### Crystals that contain lead compared by volume per atom and band gap

Using VASP 6.6.1 with PBE+rVV10L, we calculated the volume per atom and band gap of 8 crystals that contain lead. Here are the numbers. The mean atomic mass needs no calculation of this kind, since the formula fixes it.

\begin{tabular}{lrrr}
\hline
crystal & mean atomic mass (u) & volume per atom (Å³) & band gap (eV) \\
\hline
Pb4As (I4/mmm) & 180.7 & 29.0 & 0.000 \\
PbTe (rock salt) & 167.4 & 34.5 & 0.746 \\
Pb6Te3SeS2 (P31m) & 147.4 & 38.9 & 0.982 \\
SnPb3Se4 (Pm-3m) & 132.0 & 28.8 & 0.000 \\
Zr2SiPb (Pmn2\_1) & 104.4 & 21.3 & 0.000 \\
HfPbO3 (cubic perovskite) & 86.7 & 14.2 & 2.398 \\
PbZrO3 (cubic perovskite) & 69.3 & 14.5 & 2.311 \\
TiRuPb2O6 (I4/m) & 65.9 & 12.3 & 0.000 \\
\hline
\end{tabular}

The volume per atom is largest for Pb6Te3SeS2 (38.9 Å³) and smallest for TiRuPb2O6 (12.3 Å³). On the whole, the mean atomic mass goes up with the volume per atom: where the volume per atom is larger, the mean atomic mass is mostly higher too.

The trend does not hold for Pb6Te3SeS2 and Pb4As. The volume per atom is 38.9 Å³ for Pb6Te3SeS2 and 29.0 Å³ for Pb4As, while the mean atomic mass is 147.4 u for Pb6Te3SeS2, which is lower than the 180.7 u of Pb4As. Pb4As and SnPb3Se4 have nearly the same volume per atom (29.0 Å³ and 28.8 Å³), but clearly different mean atomic masses: 180.7 u for Pb4As and 132.0 u for SnPb3Se4.